The table below collects the calculated surface energy, ionisation energy and band gap of 10 films that contain lithium, obtained with PBE in GPAW.

| crystal | crystal structure | film | surface energy (J/m²) | ionisation energy (eV) | band gap (eV) |
|---|---|---|---|---|---|
| LiPS3(110) | C2/m | 11.3 Å | 0.04 | 6.4 | 2.070 |
| LiBiI4(110) | Imma | 6.3 Å | 0.06 | 6.3 | 2.245 |
| Li2PdH4(101) | I4/mmm | 7.4 Å | 0.19 | 5.5 | 2.016 |
| LiGaSe2(11-20) | R3m | 10.1 Å | 0.21 | 5.6 | 1.020 |
| KLi2PS4(100) | I-42m | 13.0 Å | 0.24 | 5.8 | 2.463 |
| NaLiC2(100) | Imm2 | 6.1 Å | 0.33 | 5.0 | 3.367 |
| Li2S(110) | antifluorite | 4.0 Å | 0.46 | 5.2 | 3.418 |
| LiCuH2(110) | I-42d | 6.0 Å | 0.55 | 4.3 | 1.657 |
| LiMgH3(11-20) | R3c | 5.0 Å | 0.57 | 5.2 | 2.992 |
| Li3LaSeC(11-20) | P3m1 | 10.1 Å | 0.60 | 2.9 | 0.981 |

Of the crystals listed, Li2S(110) has the largest band gap, 3.418 eV, and Li3LaSeC(11-20) the smallest, 0.981 eV. Here the ionisation energy and the band gap appear to vary independently of each other.